Maximum zone-centre phonon frequency without LO shift, mean nearest-neighbour distance, minimum optical phonon frequency and formation energy for a set of crystals of space group F-43m

The table lists the maximum zone-centre phonon frequency without LO shift, mean nearest-neighbour distance, minimum optical phonon frequency and formation energy of 8 crystals of space group F-43m, calculated with MACE-MPA-0+D3(BJ) in MACE.

| crystal | max. phonon at Γ, no LO shift (cm⁻¹) | mean nearest-neighbour distance (Å) | min. optical phonon at Γ (cm⁻¹) | formation energy (eV/atom) |
|---|---|---|---|---|
| HgSO4 | 1053.71 | 1.5992 | -125 | -1.05 |
| MgHfTiPbO6 | 874.00 | 2.1291 | -270 | -2.68 |
| SrLaNbZnO6 | 837.18 | 2.1580 | -241 | -2.84 |
| KBaTiNbO6 | 815.59 | 2.1657 | -178 | -2.98 |
| ZnAl4CdO8 | 809.47 | 1.9404 | 156 | -2.73 |
| BaHfTiSnO6 | 787.43 | 2.1679 | -130 | -3.00 |
| ZnGa4CdO8 | 718.74 | 2.0137 | 119 | -1.92 |
| ZnIn4CdO8 | 612.92 | 2.1397 | 74 | -1.69 |

Crystals with a larger mean nearest-neighbour distance mostly have a lower formation energy. One exception is ZnIn4CdO8. Its mean nearest-neighbour distance is larger than that of ZnAl4CdO8 (2.1397 Å against 1.9404 Å), but its formation energy, -1.69 eV/atom, is higher than that of ZnAl4CdO8, -2.73 eV/atom. The table reports imaginary phonon frequencies as negative values. Any such value means that the structure is unstable in its present form.